The table below gives the elastic constant C33, elastic constant C11 and maximum zone-centre phonon frequency without LO shift of 12 crystals of space group R-3m, calculated with MACE-MPA-0 in MACE 0.3.16.

```
crystal	C33 (GPa)	C11 (GPa)	max. phonon at Γ, no LO shift (cm⁻¹)
ZnPb3S4	89	32.4	264.8
MgGa2Sb2	61	66.7	192.1
Fe3Bi3S8	109	76.4	265.9
Cu5Pt	95	86.4	227.2
Sc2AsO	156	89.9	217.0
LaCdPO	159	141.2	425.6
Mn4C3O	202	195.4	499.0
Cu5Ir	318	266.4	243.0
Al2Cu3Ru3	326	268.4	291.4
TiTaB2	365	408.6	624.9
HfTiCN	490	490.6	633.7
Zr2Ta3C5	579	591.8	656.0
```

A higher maximum zone-centre phonon frequency without LO shift usually goes with a higher elastic constant C33 in this table. This is a tendency, and it has exceptions. ZnPb3S4 and Sc2AsO run against this: ZnPb3S4 has the higher maximum zone-centre phonon frequency without LO shift (264.8 cm⁻¹ against 217.0 cm⁻¹), yet its elastic constant C33 is lower (89 GPa against 156 GPa).